This table gives calculated values of density and lattice parameter a for 6 crystals of space group Pmmm. The calculations were done with HSEsol+SOC in the unnamed code. Only the mean atomic mass column was not calculated in this way: it is taken from the formula.

| crystal | mean atomic mass (u) | density (g/cm³) | a (Å) |
|---|---|---|---|
| NiCu2Pd3Sn2 | 93 | 10.7 | 3.93 |
| CuPd2Sn | 99 | 10.9 | 3.92 |
| Ni5Cu4Pd3Sn4 | 84 | 10.3 | 3.71 |
| Ni2CuSn | 75 | 9.9 | 3.65 |
| Ni7Cu4PdSn4 | 78 | 10.0 | 3.64 |
| VPdPt | 117 | 14.2 | 2.67 |

For these crystals, the density and the lattice parameter a do not appear to be related in any clear way. The lattice parameter a ranges from 2.67 Å for VPdPt up to 3.93 Å for NiCu2Pd3Sn2.